Band gap and density for a set of crystals that contain aluminium

The values in the table below are the band gap and density of 11 crystals that contain aluminium, calculated with PBE using Quantum ESPRESSO 7.5.

| crystal | structure | band gap (eV) | density (g/cm³) |
|---|---|---|---|
| TaAlSn2O6 | P4/mmm | 1.285 | 7.277 |
| AlInSbP | P3m1 | 0.000 | 4.381 |
| LaAl2Pb2 | P-3m1 | 0.000 | 6.961 |
| AlGa2SbAs2 | Cm | 0.333 | 4.731 |
| Al2AsP | Pmc2_1 | 1.662 | 2.995 |
| TiNbAl4CuRu | Pmm2 | 0.000 | 5.641 |
| ScAlGaN3 | I4mm | 0.861 | 5.067 |
| LuAl3O6 | R-3 | 4.757 | 5.955 |
| AlGa2InAs2N2 | Pm | 0.000 | 5.266 |
| Al2Ga3In3N8 | Pm | 0.947 | 5.790 |
| Nb3Al5 | Pmmm | 0.000 | 5.224 |

TaAlSn2O6 comes out with the highest density in the table (7.277 g/cm³), and Al2AsP with the lowest density (2.995 g/cm³). I looked for a link between the density and the band gap, but within this table there is none that stands out. Among the crystals that contain arsenic, of which there are 3, the mean density comes to 4.331 g/cm³. The other crystals have a mean of 5.787 g/cm³.